Effective hole mass, minimum direct gap and effective electron mass of crystals of three elements

This table holds calculated effective hole mass, minimum direct gap and effective electron mass for 9 crystals of three elements. The method was rSCAN, and the program was VASP. Structures come from an earlier relaxation with PBE+D3(BJ).

```
crystal,structure,hole mass (mₑ),minimum direct gap (eV),electron mass (mₑ)
In4Se3S,P3m1,0.21,0.774,0.11
GaInSe2,P6_3mc,0.22,0.810,0.11
In2SeS,P-3m1,0.26,0.977,0.13
B2PN,Cmm2,0.48,1.105,0.41
Al4Se3S,P3m1,0.48,2.753,0.71
SiPbN2,R3m,0.55,1.750,0.38
PtSnS4,C2/m,0.59,1.417,0.40
SiGeN2,R3m,0.93,2.433,0.48
BaSiN2,R3m,1.73,1.451,0.26
```

Of all entries, BaSiN2 has the largest effective hole mass (1.73 mₑ) and In4Se3S the smallest (0.21 mₑ). A larger minimum direct gap tends to go with a larger effective hole mass, though not without exceptions. The tendency fails for Al4Se3S and BaSiN2: minimum direct gap 2.753 eV against 1.451 eV, effective hole mass 0.48 mₑ against 1.73 mₑ. The crystal with the larger minimum direct gap, Al4Se3S, has the smaller effective hole mass. Split by whether they contain silicon, the crystals give mean effective hole masses of 1.07 mₑ for the 3 that do and 0.37 mₑ for the others.